Overview of the change in volume per atom and distance to the site's neighbours of point defects in crystals that contain zinc

Using the chgnet package with CHGNet 0.3.0+D3(BJ), I obtained the change in volume per atom and distance to the site's neighbours of 15 point defects in crystals that contain zinc, listed in the table below.

| crystal | crystal structure | defect | change in volume (%) | mean distance to neighbours (Å) |
|---|---|---|---|---|
| MgZn3O4 | P3m1 | 16.7% Ag | 3.715 | 2.21 |
| ZnHgS2 | P3m1 | 12.5% Sb | 3.438 | 2.68 |
| MgZn2O3 | R3 | Sn-doped, cell of 24 atoms | 3.393 | 2.31 |
| InGaZnO4 | R3m | Nb-doped, cell of 28 atoms | 3.089 | 2.04 |
| ZnAlGaO4 | Imma | Ag-doped, cell of 28 atoms | 2.785 | 2.12 |
| ZnSnN2 | R3m | Ag-doped, cell of 28 atoms | 1.252 | 2.23 |
| Mg3Zn2S5 | I4/mmm | 16.7% Ag | 0.914 | 2.63 |
| MgZnW2O8 | P2 | F-doped, cell of 24 atoms | 0.554 | 2.01 |
| ZnS | wurtzite | Ti-doped, cell of 36 atoms | 0.488 | 2.37 |
| ZnCdO2 | P3m1 | 12.5% N | 0.335 | 2.02 |
| MgZnO2 | P3m1 | H-doped, cell of 32 atoms | -0.447 | 1.96 |
| Zn2SeS | P-4m2 | P-doped, +2% biaxial strain in the (001) plane, cell of 32 atoms | -0.495 | 2.29 |
| ZnSnSe2 | R3m | 25% Al | -0.963 | 2.36 |
| MgZn2HgTe4 | P-4m2 | Cu-doped, cell of 32 atoms | -1.102 | 2.56 |
| Cu2ZnSnS4 | I-4 | Si-doped, cell of 40 atoms | -2.204 | 2.15 |

The distance to the site's neighbours and the change in volume per atom do not appear to be related in any clear way here.